### Mean nearest-neighbour distance and density of crystals that contain carbon, calculated values

For this sheet I ran PBEsol calculations in GPAW on 10 crystals that contain carbon. The table gives the resulting mean nearest-neighbour distance and density. I did not calculate the mean atomic mass. It is fixed by the chemical formula alone.

```
crystal         mean atomic mass (u)  mean nearest-neighbour distance (Å)  density (g/cm³)
GeSn6C (Cm)                     99.6                               2.4369              6.0
Ta3CN2 (C2/m)                   97.1                               2.1709             15.1
Ta2WC3 (P-3m1)                  97.0                               2.1989             15.0
Ge2PbC (R3m)                    91.1                               2.1848              7.3
Ni3PbC (Pm-3m)                  79.1                               2.1097             11.1
SnC (P6_3mc)                    65.4                               2.1745              6.8
SiGe5SnC5 (Pm)                  47.5                               1.9320              5.7
Na6TeC (P-6m2)                  34.7                               2.6894              2.3
Si5GeC6 (P31m)                  23.8                               1.8947              3.7
NaLiC2 (Imm2)                   13.5                               1.8266              1.5
```

In this table Ta3CN2 has the highest density, 15.1 g/cm³, and NaLiC2 the lowest, 1.5 g/cm³. Crystals with a higher mean atomic mass mostly have a higher density as well.

I note an exception in GeSn6C and Ni3PbC: GeSn6C has the higher mean atomic mass (99.6 u, against 79.1 u for Ni3PbC), while its density of 6.0 g/cm³ is lower than the 11.1 g/cm³ of Ni3PbC. The volume per atom explains this. For GeSn6C it is 27.6 Å³, for Ni3PbC only 11.8 Å³, which outweighs the heavier atoms of GeSn6C and makes GeSn6C the less dense crystal.